### Computed densities of states near the Fermi level of selected crystals of space group Amm2 that contain nitrogen

For 6 crystals of space group Amm2 that contain nitrogen, the densities of states near the Fermi level were computed with r2SCAN, using VASP. The results are given in the table. The crystal structures had been relaxed with PBE before these calculations. Keep in mind that the mean atomic mass is taken from the formula and is not an outcome of the calculations.

```json
[
  {"crystal": "Al2B2SbN3", "DOS within 0.2 eV of the Fermi level (states/eV per atom)": 0.17, "mean atomic mass (u)": 29.92},
  {"crystal": "HfTi3CN3", "DOS within 0.2 eV of the Fermi level (states/eV per atom)": 0.37, "mean atomic mass (u)": 47.02},
  {"crystal": "Nb3Mo2CN4", "DOS within 0.2 eV of the Fermi level (states/eV per atom)": 0.20, "mean atomic mass (u)": 53.87},
  {"crystal": "Ta2NbCN2", "DOS within 0.2 eV of the Fermi level (states/eV per atom)": 0.22, "mean atomic mass (u)": 82.47},
  {"crystal": "W2MoN3", "DOS within 0.2 eV of the Fermi level (states/eV per atom)": 0.52, "mean atomic mass (u)": 84.28},
  {"crystal": "Hf3MoN2", "DOS within 0.2 eV of the Fermi level (states/eV per atom)": 0.44, "mean atomic mass (u)": 109.91}
]
```

Crystals with a higher density of states near the Fermi level mostly have a higher mean atomic mass as well, though this is a tendency and not a strict rule. The trend does not hold for HfTi3CN3 and Nb3Mo2CN4. The density of states near the Fermi level is 0.37 states/eV per atom for HfTi3CN3 and 0.20 states/eV per atom for Nb3Mo2CN4, while the mean atomic mass is 47.02 u and 53.87 u respectively, so the mean atomic mass of HfTi3CN3 is lower. The mean density of states near the Fermi level is 0.39 states/eV per atom for the 3 crystals that contain molybdenum and 0.25 states/eV per atom for all others. The density of states near the Fermi level is highest for W2MoN3 (0.52 states/eV per atom) and lowest for Al2B2SbN3 (0.17 states/eV per atom).